### Calculated elastic constants C13 of crystals that contain barium

For 7 crystals that contain barium, the elastic constants C13 were calculated with r2SCAN+D3(BJ)-ATM using the unnamed plane-wave code. The results are given in the table below. The mean atomic mass was not calculated but followed directly from the formula of each crystal.

```
crystal,structure,mean atomic mass (u),C13 (GPa)
Ba2NbAlO6,P4/mmm,49.05,112
Ba2AlSbO6,P4/mmm,51.94,103
Ba2TaAlO6,P4/mmm,57.86,112
Ba2ZrHfO6,P4/mmm,64.04,87
KBa4P3O,I4/mcm,77.48,21
KBa4Sb3O,I4/mcm,107.74,18
KBa4Bi3O,I4/mcm,136.82,17
```

The mean atomic mass tended to be lower where the elastic constant C13 was higher, with some exceptions. For Ba2TaAlO6 and Ba2AlSbO6, the relation was reversed: Ba2TaAlO6 had the higher elastic constant C13 (112 GPa, compared with 103 GPa), yet its mean atomic mass (57.86 u) was higher than that of Ba2AlSbO6 (51.94 u). The 3 crystals that contain potassium had a mean elastic constant C13 of 19 GPa, compared with 104 GPa for the remainder.